For this table we took 7 crystals of three elements and ran LDA calculations in SIESTA to get their elastic constant C12, band gap and elastic constant C33.

| crystal | structure | C12 (GPa) | band gap (eV) | C33 (GPa) |
|---|---|---|---|---|
| Bi2Te2S | R-3m | 24 | 0.0 | 48.5 |
| Hf2SeS3 | P3m1 | 30 | 0.3 | 56.0 |
| Ni2TeSe | P4mm | 58 | 0.0 | 93.5 |
| BaLi2S2 | P-3m1 | 22 | 2.6 | 93.7 |
| YAlAs2 | P4/mmm | 67 | 0.0 | 166.2 |
| ScGaN2 | P4/mmm | 84 | 0.0 | 373.6 |
| Sc2AlN3 | P-3m1 | 130 | 0.2 | 504.4 |

Crystals whose elastic constant C33 was higher usually had an elastic constant C12 that was higher as well, with some exceptions. BaLi2S2 and Hf2SeS3 were among the cases that broke the trend. With 93.7 GPa, BaLi2S2 had an elastic constant C33 that was higher than the 56.0 GPa of Hf2SeS3, and still its elastic constant C12 of 22 GPa was lower than the 30 GPa of Hf2SeS3. When we split the table, the 3 crystals that contain sulfur averaged an elastic constant C33 of 66.1 GPa and the rest one of 284.4 GPa.